This table gives surface energy and band gap for 9 films with (11-20) faces, all values calculated with PBE in Quantum ESPRESSO.

\begin{tabular}{lrrrr}
\hline
crystal & crystal structure & film & surface energy (J/m²) & band gap (eV) \\
\hline
CdZnS2(11-20) & R3m & 4.0 Å & 0.3 & 2.37 \\
CuCl(11-20) & wurtzite & 3.8 Å & 0.0 & 1.58 \\
Hg5Te2Se2S(11-20) & R3m & 4.5 Å & 0.1 & 1.16 \\
BiSb(11-20) & R3m & 11.2 Å & 0.4 & 0.15 \\
CaGe2(11-20) & CdI2 type & 6.1 Å & 0.7 & 0.00 \\
MoC(11-20) & WC type & 7.3 Å & 3.3 & 0.00 \\
CaZrBi2(11-20) & R-3m & 6.5 Å & 0.8 & 0.00 \\
Al3CuPt(11-20) & P3m1 & 8.5 Å & 1.2 & 0.00 \\
FeNi(11-20) & WC type & 5.0 Å & 2.2 & 0.00 \\
\hline
\end{tabular}

The surface energy broadly runs against the band gap: crystals whose band gap is larger mostly have a lower surface energy. The tendency does not hold for CdZnS2(11-20) and CuCl(11-20): the band gap of CdZnS2(11-20) is larger (2.37 eV against 1.58 eV), while its surface energy is higher (0.3 J/m² against 0.0 J/m²). Among these crystals the surface energy is highest for MoC(11-20) (3.3 J/m²) and lowest for CuCl(11-20) (0.0 J/m²).